How point defects in crystals that contain manganese compare in density of states near the Fermi level, maximum atomic spin moment and substitution energy

Here are 7 point defects in crystals that contain manganese, each with its density of states near the Fermi level, maximum atomic spin moment and substitution energy. The numbers come from calculations with PBEsol, run in VASP 6.6.1.

```
crystal,crystal structure,defect,DOS within 0.4 eV of the Fermi level (states/eV per atom),max. spin moment of an atom (μB),substitution energy (eV)
MnNi9Pt2,Cmmm,"Cu-doped, cell of 24 atoms",1.3,3.180,0.4
MnAlCo2,Heusler,"Cu-doped, cell of 32 atoms",0.7,2.701,1.0
Ti2MnCo,Heusler,"W-doped, cell of 32 atoms",0.6,0.321,1.0
MnNi2Sb,Heusler,"Pd-doped, cell of 32 atoms",0.6,3.518,-0.1
Mn2CrTe3,C2/m,"Li-doped, cell of 24 atoms",0.6,3.779,-1.8
MnRu2Sb,Heusler,"Cr-doped, cell of 32 atoms",0.5,3.480,0.3
MnCo2Si,Heusler,"Hg-doped, cell of 32 atoms",0.4,2.979,3.1
```

At the top of the substitution energy scale sits Hg-doped MnCo2Si, with 3.1 eV. At the bottom sits Li-doped Mn2CrTe3, with -1.8 eV. Crystals with a higher substitution energy tend to have a smaller maximum atomic spin moment. Compare Hg-doped MnCo2Si with W-doped Ti2MnCo. The substitution energy is 3.1 eV for Hg-doped MnCo2Si and 1.0 eV for W-doped Ti2MnCo. The maximum atomic spin moment is 2.979 μB for Hg-doped MnCo2Si and 0.321 μB for W-doped Ti2MnCo. So Hg-doped MnCo2Si has the higher substitution energy but the larger maximum atomic spin moment. On average, the substitution energy is 1.7 eV for the 3 crystals that contain cobalt. For the rest, it is -0.3 eV.